Calculated formation energy and lattice parameter a of crystals of space group P422

The table lists the formation energy and lattice parameter a of 6 crystals of space group P422, calculated with SevenNet-0 in SevenNet.

```
crystal     formation energy (eV/atom)  a (Å)
CoNiW8Si2                       −0.166   5.94
CoCuW8Si2                       −0.093   5.93
HfWTe8                          −0.329   6.65
CoPdW8Si2                       −0.070   5.97
TiAl8CoCu2                      −0.275   6.10
CoPtW8Si2                       −0.131   5.99
```

At the top of the range in lattice parameter a stood HfWTe8 with 6.65 Å, and at the bottom CoCuW8Si2 with 5.93 Å. As a tendency, crystals with a larger lattice parameter a showed a lower formation energy.

A counterexample was CoPdW8Si2 compared with CoNiW8Si2. Its lattice parameter a of 5.97 Å exceeded the 5.94 Å of CoNiW8Si2, but its formation energy of −0.070 eV/atom was higher than the −0.166 eV/atom of CoNiW8Si2. In the series CoNiW8Si2 5.94 Å, CoPdW8Si2 5.97 Å, CoPtW8Si2 5.99 Å, where one element moved down its group, the lattice parameter a rose at each step.